For 17 crystals of three elements the table gives minimum direct gaps. The numbers were calculated with PW91, run in FLEUR MaX-R8.1. Structure relaxation was done first, with PBEsol, and the values here build on those structures. Unlike the other columns, the mean atomic mass is fixed by the formula rather than calculated.

\begin{tabular}{lrr}
\hline
crystal & minimum direct gap (eV) & mean atomic mass (u) \\
\hline
AlHO2 (Pmn2\_1) & 6.20 & 15 \\
Li4AsH (I4\_1/a) & 1.44 & 17 \\
CaHCl (P6\_3/mmc) & 3.58 & 26 \\
Li2PdO2 (Immm) & 1.85 & 30 \\
GaAlN2 (Pmn2\_1) & 2.95 & 31 \\
Zr2TiO6 (Immm) & 1.86 & 36 \\
Al3As2P (Imm2) & 1.60 & 44 \\
NaZnAs (P4/nmm) & 0.48 & 54 \\
BaZrO3 (cubic perovskite) & 3.44 & 55 \\
K4HgP2 (R-3m) & 1.14 & 60 \\
HfSnO4 (Cmmm) & 2.41 & 60 \\
PbSb2O6 (P-31m) & 2.41 & 61 \\
GaInP2 (P-4m2) & 0.95 & 62 \\
NaBiS2 (Fdd2) & 1.00 & 74 \\
Al2InSb3 (Imm2) & 0.81 & 89 \\
Ag2SnBr6 (Fm-3m) & 0.58 & 90 \\
InAlSb2 (I-42d) & 0.55 & 96 \\
\hline
\end{tabular}

The largest minimum direct gap belongs to AlHO2, at 6.20 eV, and the smallest minimum direct gap to NaZnAs, at 0.48 eV. As the minimum direct gap goes up, the mean atomic mass mostly goes down.

BaZrO3 breaks this: its minimum direct gap is larger than that of Li4AsH, 3.44 eV against 1.44 eV, yet its mean atomic mass is higher, 55 u against 17 u. NaBiS2 and NaZnAs break the trend too: NaBiS2 has the larger minimum direct gap, 1.00 eV against 0.48 eV, yet its mean atomic mass is higher, 74 u against 54 u. The 3 crystals that contain hydrogen have a mean minimum direct gap of 3.74 eV. For the others it is 1.57 eV.